The mean nearest-neighbour distance, density and formation energy given below for 13 crystals that contain lutetium come from calculations with PBE in CP2K. The mean atomic mass listed in the table is taken from the formula rather than from the calculations.

| crystal | structure | mean atomic mass (u) | mean nearest-neighbour distance (Å) | density (g/cm³) | formation energy (eV/atom) |
|---|---|---|---|---|---|
| LuSi2 | P6/mmm | 77 | 2.581 | 7.0 | -0.405 |
| Lu2Ru2SiGe | Pmn2_1 | 109 | 2.616 | 10.2 | -0.746 |
| LuRu2Si2 | I4/mmm | 87 | 2.529 | 8.8 | -0.838 |
| LuScBiP | P2/m | 115 | 2.813 | 7.9 | -1.105 |
| Lu2InN3 | P-3m1 | 84 | 2.366 | 10.4 | -1.133 |
| LuN | rock salt | 94 | 2.381 | 11.6 | -1.860 |
| Lu2TaNbO8 | I-4m2 | 63 | 1.915 | 7.2 | -3.106 |
| LuScSi2O7 | C2 | 35 | 1.736 | 4.8 | -3.136 |
| LuYAl2O6 | P-3m1 | 41 | 1.943 | 5.8 | -3.221 |
| Lu3AlO6 | Cm | 65 | 2.010 | 7.7 | -3.233 |
| LuTaO4 | C2/m | 70 | 1.962 | 7.8 | -3.246 |
| Lu2Ti2O7 | Fd-3m | 51 | 2.023 | 7.2 | -3.284 |
| La2LuScO6 | Cm | 59 | 2.181 | 6.2 | -3.390 |

The density is highest for LuN (11.6 g/cm³) and lowest for LuScSi2O7 (4.8 g/cm³). On the whole, crystals with a higher mean atomic mass also tend to have a higher density, although the trend is not without exceptions. LuScBiP and Lu2InN3 run against this tendency. Although the mean atomic mass of LuScBiP is higher, 115 u as against 84 u, its density (7.9 g/cm³) is lower than that of Lu2InN3 (10.4 g/cm³). Density is the mean atomic mass divided by the volume per atom, and this explains why LuScBiP is less dense than Lu2InN3 despite its heavier atoms: each atom takes up more room, 24.1 Å³ compared with 13.4 Å³. The same holds for LuSi2 relative to Lu3AlO6, where the mean atomic mass is higher for LuSi2 (77 u versus 65 u) while the density is lower for LuSi2, at 7.0 g/cm³ against 7.7 g/cm³. That LuSi2 is less dense than Lu3AlO6 while having heavier atoms follows from the larger volume per atom of LuSi2, 18.3 Å³ against 14.0 Å³, as density is mean atomic mass over volume per atom. The 7 crystals that contain oxygen have a mean density of 6.7 g/cm³, compared with 9.3 g/cm³ for the others.